# Net spin moment per atom, density, Fermi velocity and mean nearest-neighbour distance of crystals that contain nitrogen

Below are net spin moment per atom, density, Fermi velocity and mean nearest-neighbour distance of 8 crystals that contain nitrogen. None of the values is measured. They were computed in SIESTA with PBEsol.

```
crystal,structure,net moment per atom (μB),density (g/cm³),mean Fermi velocity (×10⁵ m/s),mean nearest-neighbour distance (Å)
ZrCrN2,R-3m,0.51,7.0,6.385,2.13
TaCrN2,P4/mmm,0.60,11.1,6.380,2.12
HfCrN2,P4/mmm,0.72,10.4,6.079,2.17
TiCrN2,P4/mmm,0.61,5.9,5.242,2.07
CrMoN2,P4/mmm,0.50,7.8,3.754,2.10
AlRuN2,P-4m2,0.14,6.0,2.606,1.90
ZrCrN2,P-6m2,0.42,7.1,1.756,2.11
VAlN2,P-4m2,0.46,4.0,1.733,1.91
```

Sorting by Fermi velocity roughly sorts by net spin moment per atom too. The crystals with a higher Fermi velocity mostly show a larger net spin moment per atom. Compare ZrCrN2 (R-3m) with HfCrN2. The Fermi velocity of ZrCrN2 (R-3m) is higher, at 6.385 ×10⁵ m/s against 6.079 ×10⁵ m/s. The net spin moment per atom of ZrCrN2 (R-3m) is smaller, at 0.51 μB against 0.72 μB. This breaks the trend.

AlRuN2 and VAlN2 form another exception. AlRuN2 has the higher Fermi velocity, at 2.606 ×10⁵ m/s against 1.733 ×10⁵ m/s. Yet its net spin moment per atom is smaller, at 0.14 μB against 0.46 μB. HfCrN2 has the largest net spin moment per atom in the table: 0.72 μB. AlRuN2 has the smallest: 0.14 μB.